Listed are 9 crystals of space group P6_3/mmc with their minimum direct gaps, as calculated with G0W0@PBE in VASP. Before the calculations, each structure was relaxed with rev-vdW-DF2. Unlike the other columns, the mean atomic mass comes from the formula alone.

```
crystal  mean atomic mass (u)  minimum direct gap (eV)
WO2                      71.9                     2.33
BN                       12.4                     5.11
ZnO                      40.7                     1.82
GaN                      41.9                     2.82
MoTe2                   117.0                     1.29
C                        12.0                     6.65
AlN                      20.5                     3.95
WSe2                    113.9                     1.97
CrSe2                    70.0                     0.99
```

In most cases, the minimum direct gap decreases as the mean atomic mass increases. WO2 departs from this. Its mean atomic mass is higher than that of ZnO (71.9 u against 40.7 u), yet its minimum direct gap is larger (2.33 eV against 1.82 eV). The mean atomic mass is higher for WSe2 (113.9 u) than for CrSe2 (70.0 u), but the minimum direct gap is larger for WSe2 (1.97 eV) than for CrSe2 (0.99 eV), so this pair is another exception. The minimum direct gap decreases at every step down the group: BN 5.11 eV, AlN 3.95 eV, GaN 2.82 eV.